## Table of formation energies for crystals of three elements

Below are calculated values of formation energies for 14 crystals of three elements. The calculations used PBE in VASP. The mean atomic mass is not a calculated result. It follows from the formula.

```
crystal,structure,formation energy (eV/atom),mean atomic mass (u)
CsTlBr2,P-3m1,-1.38,124.3
La4Te3N2,Pnnm,-1.58,107.4
Tm3Fe4Ge4,Immm,-0.50,92.8
ZnNi4Pb,P-6m2,0.10,84.6
ZrTa2C3,Pmmn,-0.75,81.5
CaSbBr,Fmmm,-1.12,80.6
NiAuSi2,Pmn2_1,-0.09,78.0
Ta2Nb3N5,R-3m,-0.95,71.1
TaSbS5,Cmcm,-0.07,66.1
MgGa6Co6,P6/mmm,-0.20,61.2
SmFe4P12,Im-3,-0.62,43.8
Al3WN4,P-6m2,-0.68,40.1
Ca3MgSi2,Pn-3m,-0.33,33.5
Mg6ZnO7,R-3m,-2.53,23.1
```

The formation energy is highest for ZnNi4Pb, with 0.10 eV/atom. It is lowest for Mg6ZnO7, with -2.53 eV/atom. In this set, the mean atomic mass does not follow the formation energy in any clear way.